## Films with (100) faces: work function and surface energy

The table below lists work function and surface energy for 7 films with (100) faces, all calculated at the PBEsol level with GPAW 26.7.0 with local orbitals.

| crystal | crystal structure | film | work function (eV) | surface energy (J/m²) |
|---|---|---|---|---|
| CoB(100) | Pnma | 7.6 Å | 4.009 | 3.905 |
| RuP2(100) | Pnnm | 5.1 Å | 4.966 | 2.734 |
| Co2SiGe(100) | P2_1 | 8.9 Å | 4.480 | 1.946 |
| CoIrGe2(100) | P2_1 | 14.2 Å | 4.722 | 1.907 |
| Pt2SiGe(100) | Pmma | 7.3 Å | 5.080 | 0.905 |
| MgCuSe2(100) | Pmn2_1 | 8.0 Å | 5.856 | 0.474 |
| In2Te5(100) | I4/m | 4.0 Å | 5.326 | 0.402 |

For work function, the range runs from 4.009 eV for CoB(100) up to 5.856 eV for MgCuSe2(100). As a rule, a higher surface energy goes along with a smaller work function in this table. For RuP2(100) and Co2SiGe(100), things go the other way: RuP2(100) leads in surface energy with 2.734 J/m² against 1.946 J/m², but its work function is larger, at 4.966 eV compared with 4.480 eV.